### Formation energy and effective electron mass for a set of crystals that contain sulfur

I calculated the formation energy and effective electron mass of 19 crystals that contain sulfur with PBEsol in GPAW 26.7.0, and the results are in the table below.

| crystal | structure | formation energy (eV/atom) | electron mass (mₑ) |
|---|---|---|---|
| La2S2O | P2_1/c | −2.7302 | 1.27 |
| Ge2SeS3 | P1 | −0.3194 | 1.02 |
| NbTl3Se2S2 | Fmm2 | −0.5653 | 0.70 |
| SrSnS3 | Pnma | −1.1800 | 0.66 |
| Ir2SbAsS2 | P2_1 | −0.5758 | 0.57 |
| Au3PS4 | Pmn2_1 | −0.0041 | 0.44 |
| CdSnTeS | P3m1 | −0.2697 | 0.38 |
| BeAg2SiS4 | C2 | −0.4812 | 0.34 |
| HgPtS2 | P3m1 | −0.2751 | 0.27 |
| MgZn5S6 | P3m1 | −0.9179 | 0.18 |
| Zn4Be2Te2Se3S | Cm | −0.5551 | 0.17 |
| AlInS3 | P6_3/mmc | −0.7745 | 0.14 |
| BeHgS2 | R3m | −0.5243 | 0.14 |
| MgZn2CdSe2S2 | Cm | −0.8377 | 0.14 |
| ZnCd4Se3S2 | Cm | −0.6084 | 0.08 |
| MgHg2S3 | Pmn2_1 | −0.6184 | 0.08 |
| Ga4SiGeS2 | I-4 | −0.2820 | 0.08 |
| Ga2AgAuS4 | I-4 | −0.4487 | 0.07 |
| ZnHgS2 | R3m | −0.4890 | 0.06 |

La2S2O has the largest effective electron mass in the table, 1.27 mₑ, and ZnHgS2 the smallest, 0.06 mₑ. I don't see a clear connection between the effective electron mass and the formation energy in these results.